### Volume per atom and minimum optical phonon frequency for a set of crystals that contain copper

This table gives calculated values of the volume per atom and minimum optical phonon frequency for 11 crystals that contain copper. The calculations used MACE-MPA-0 as implemented in MACE 0.3.16.

| crystal | structure | volume per atom (Å³) | min. optical phonon at Γ (cm⁻¹) |
|---|---|---|---|
| Co3Cu2 | Immm | 11.4 | 111.10 |
| CuH | wurtzite | 8.0 | 89.55 |
| GaCuO2 | R3m | 12.6 | 84.36 |
| Al8Cu2PtRh | C222 | 15.4 | 69.44 |
| La2GaNi8Cu | P-6m2 | 14.8 | 60.42 |
| Co3CuTe4 | P2/m | 18.7 | 44.29 |
| CuPdSn2 | Pnnm | 20.1 | 42.65 |
| Ga2InCuO4 | P-6m2 | 12.4 | 42.17 |
| LiCuSn | P6_3/mmc | 17.2 | 34.77 |
| Cu4Sn4AsP3 | P-43m | 21.5 | -75.88 |
| RbKCu2O3 | R-3m | 25.5 | -126.63 |

The largest volume per atom in the table belongs to RbKCu2O3 (25.5 Å³), the smallest to CuH (8.0 Å³). The volume per atom and the minimum optical phonon frequency broadly move in opposite directions: where the volume per atom is larger, the minimum optical phonon frequency is mostly lower. Al8Cu2PtRh and Ga2InCuO4 go against this tendency. The volume per atom of Al8Cu2PtRh is larger (15.4 Å³ against 12.4 Å³), while its minimum optical phonon frequency is higher: 69.44 cm⁻¹ against 42.17 cm⁻¹.

When a phonon frequency in the table is negative, it is in fact imaginary, and the structure cannot be stable in the form shown.